### Calculated band gap and mean nearest-neighbour distance for crystals that contain silicon

We calculated the band gap and mean nearest-neighbour distance of 20 crystals that contain silicon with mBEEF in VASP, and the table collects the results. The formula alone fixes the mean atomic mass, so this column is not a calculated result. Calculations of this kind do not show whether all of these crystals can be made. Some of them exist only on paper.

| crystal | structure | band gap (eV) | mean atomic mass (u) | mean nearest-neighbour distance (Å) |
|---|---|---|---|---|
| SiO2 | P3_221 | 6.8 | 20.03 | 1.605 |
| TiSiO4 | F-43m | 4.6 | 23.32 | 1.642 |
| ZrSiO4 | F-43m | 5.2 | 30.55 | 1.669 |
| Si7Ge | R3m | 1.0 | 33.65 | 2.348 |
| Si2GeC | Cm | 1.3 | 35.20 | 2.022 |
| CdSiO3 | R-3c | 3.3 | 37.70 | 1.902 |
| Ti5Si3 | P6_3/mcm | 0.0 | 40.45 | 2.552 |
| HfSiO4 | I4_1/amd | 6.0 | 45.10 | 1.699 |
| Hf2SiGeO8 | I-4m2 | 5.7 | 48.81 | 1.749 |
| SiGe | wurtzite | 1.0 | 50.36 | 2.387 |
| HfTi5Si4 | P4/m | 0.0 | 53.02 | 2.513 |
| Zn2Si2As3P | C2 | 1.6 | 55.33 | 2.330 |
| HfTi2NiSi4 | Pm | 0.0 | 55.66 | 2.403 |
| ZrTiSi | P-62m | 0.0 | 55.73 | 2.658 |
| TiNbSi | P-62m | 0.0 | 56.29 | 2.567 |
| CdSiAsP | I2_12_12_1 | 1.7 | 61.60 | 2.366 |
| MgZnSi2Sb2As2 | C2 | 0.9 | 67.40 | 2.479 |
| HfTiSi | P-62m | 0.0 | 84.81 | 2.630 |
| TiTaSi | P-62m | 0.0 | 85.63 | 2.553 |
| Hf5Si3 | P6_3/mcm | 0.0 | 122.09 | 2.687 |

Averaged over the 6 crystals that contain oxygen, the band gap is 5.3 eV. For the remaining crystals the mean is 0.5 eV. Crystals with a larger band gap mostly have a smaller mean nearest-neighbour distance. The tendency does not hold for HfSiO4 and TiSiO4. Although HfSiO4 has the larger band gap, 6.0 eV compared with 4.6 eV, its mean nearest-neighbour distance of 1.699 Å is larger than the 1.642 Å of TiSiO4. CdSiAsP and Si2GeC form a further exception: CdSiAsP has the larger band gap (1.7 eV against 1.3 eV), yet its mean nearest-neighbour distance of 2.366 Å is larger than the 2.022 Å of Si2GeC.